## Calculated density of states near the Fermi level, lattice parameter b, mean nearest-neighbour distance and lattice parameter c of crystals of space group C222 that contain silicon

Here we compare 15 crystals of space group C222 that contain silicon by their density of states near the Fermi level, lattice parameter b, mean nearest-neighbour distance and lattice parameter c. The values are not measured but calculated, with PBE in VASP 6.6.1.

| crystal | DOS within 0.2 eV of the Fermi level (states/eV per atom) | b (Å) | mean nearest-neighbour distance (Å) | c (Å) |
|---|---|---|---|---|
| NbCr2Si6 | 0.445 | 7.874 | 2.4798 | 6.42 |
| Ti2CrSi6 | 0.364 | 8.097 | 2.5049 | 6.45 |
| TaMo2Si6 | 0.296 | 8.098 | 2.5571 | 6.57 |
| NbMo2Si6 | 0.292 | 8.100 | 2.5574 | 6.57 |
| Nb2MnSi6 | 0.270 | 8.215 | 2.5197 | 6.53 |
| Nb2CrSi6 | 0.423 | 8.240 | 2.5187 | 6.50 |
| Ta2CrSi6 | 0.399 | 8.248 | 2.5181 | 6.50 |
| TiTa2Si6 | 0.244 | 8.287 | 2.5742 | 6.60 |
| Ta2WSi6 | 0.290 | 8.293 | 2.5626 | 6.56 |
| HfTa2Si6 | 0.214 | 8.375 | 2.6036 | 6.68 |
| ZrTa2Si6 | 0.215 | 8.394 | 2.6072 | 6.70 |
| TiTa2Si4Ge2 | 0.252 | 8.412 | 2.5991 | 6.69 |
| Hf2CoIr3Si4 | 0.421 | 9.780 | 2.4474 | 5.55 |
| Hf2CoPt3Si4 | 0.513 | 10.052 | 2.4455 | 5.54 |
| Hf2CoPd3Si4 | 0.480 | 10.109 | 2.4468 | 5.49 |

Crystals with a higher density of states near the Fermi level mostly have a smaller mean nearest-neighbour distance. An exception is NbMo2Si6: its density of states near the Fermi level is higher than that of Nb2MnSi6 (0.292 states/eV per atom against 0.270 states/eV per atom), yet its mean nearest-neighbour distance is larger (2.5574 Å against 2.5197 Å). Looking down the column for density of states near the Fermi level, we find the highest value for Hf2CoPt3Si4 (0.513 states/eV per atom) and the lowest for HfTa2Si6 (0.214 states/eV per atom). In the series TiTa2Si6 0.244 states/eV per atom, ZrTa2Si6 0.215 states/eV per atom, HfTa2Si6 0.214 states/eV per atom, only one element changes, moving down its group, and the density of states near the Fermi level falls at each step.